Calculated data: density, formation energy and volume per atom of 14 crystals of four elements. Method: PBEsol. Program: VASP 6.6.1. The column for mean atomic mass is not computed. It is taken from the chemical formula.

```
crystal,density (g/cm³),formation energy (eV/atom),volume per atom (Å³),mean atomic mass (u)
NaGa2TlTe4 (I422),6.392,-0.4524,28.5,110
In2CuAuSn4 (P-3m1),8.208,-0.0482,24.4,121
Zn2GeSnAs4 (I-4),5.435,-0.1321,23.7,78
GaIn6As5N2 (R3m),5.862,0.0101,23.5,83
Cd2Cu3Se2S3 (R3m),5.288,-0.2805,21.0,67
NiPd2MoGe2 (P-4m2),9.735,-0.1810,14.6,85
Ba2ReWO6 (Fm-3m),9.497,-2.3492,13.0,74
Sr4MgCr3O10 (I-4m2),5.069,-2.3762,12.6,38
Sr2HfCrO6 (Fm-3m),6.820,-2.9951,12.2,50
Ba2Zr2V3O12 (R-3),5.800,-2.8681,12.1,42
Zr5HfCN5 (P3m1),8.340,-1.8217,11.9,60
YSc4AlN6 (Cm),4.638,-1.8297,11.3,32
FeCo3Ni3Pt (P-4m2),11.258,-0.0359,11.1,75
ScAlBN3 (P-3m1),3.393,-0.7225,10.2,21
```

Volume per atom and mean atomic mass tend to rise together. Where the volume per atom is larger, the mean atomic mass is mostly higher. An example that breaks the trend is Sr4MgCr3O10, whose volume per atom of 12.6 Å³ is larger than the 11.1 Å³ of FeCo3Ni3Pt, but whose mean atomic mass of 38 u is lower than the 75 u of FeCo3Ni3Pt. Crystals that contain oxygen number 4. On average their volume per atom is 12.5 Å³. For the remaining crystals it is 18.0 Å³.